## Calculated density of states near the Fermi level and defect formation energy for point defects in crystals that contain gallium

Here we look at 8 point defects in crystals that contain gallium. Their density of states near the Fermi level and defect formation energy were calculated with PBE, using SIESTA 5.4.2, and are given in the table.

```
crystal   crystal structure                                                                        defect  DOS within 0.4 eV of the Fermi level (states/eV per atom)  defect formation energy (eV)
LiGa3                  R-3m  Ga-on-Li antisite, −1.6% biaxial strain in the (111) plane, cell of 36 atoms                                                      0.340                          0.32
GaIn6Sb               P-6m2                                              H interstitial, cell of 25 atoms                                                      0.460                          0.44
AlGaSbP                 R3m                                           Sb-on-Al antisite, cell of 28 atoms                                                      0.119                          2.17
Ti6GaBSb                P-6                                              H interstitial, cell of 28 atoms                                                      0.698                         −0.79
Ga2AsN                  R3m                                             Cu interstitial, cell of 29 atoms                                                      0.160                          1.53
Ga2PN                   R3m                                            Ga-on-P antisite, cell of 28 atoms                                                      0.165                          2.19
GaBi            zinc blende                                             Cu interstitial, cell of 33 atoms                                                      0.145                          1.31
TiGa5Co              P4/mmm                            Co-on-Ga antisite (12-fold site), cell of 28 atoms                                                      0.425                         −0.89
```

The Ga-on-P antisite in Ga2PN comes out with the highest defect formation energy in the table, 2.19 eV, while the Co-on-Ga antisite in TiGa5Co has the lowest, −0.89 eV. When we compare the density of states near the Fermi level with the defect formation energy, we see that a higher density of states near the Fermi level usually comes with a lower defect formation energy. One case that goes against this is the Ga-on-P antisite in Ga2PN compared with the Cu interstitial in GaBi. With a density of states near the Fermi level of 0.165 states/eV per atom against 0.145 states/eV per atom, the Ga-on-P antisite in Ga2PN has the higher density of states near the Fermi level, but its defect formation energy of 2.19 eV is higher than the 1.31 eV of the Cu interstitial in GaBi.

All defects here are neutral. Their energies are given for atoms exchanged with the pure elements.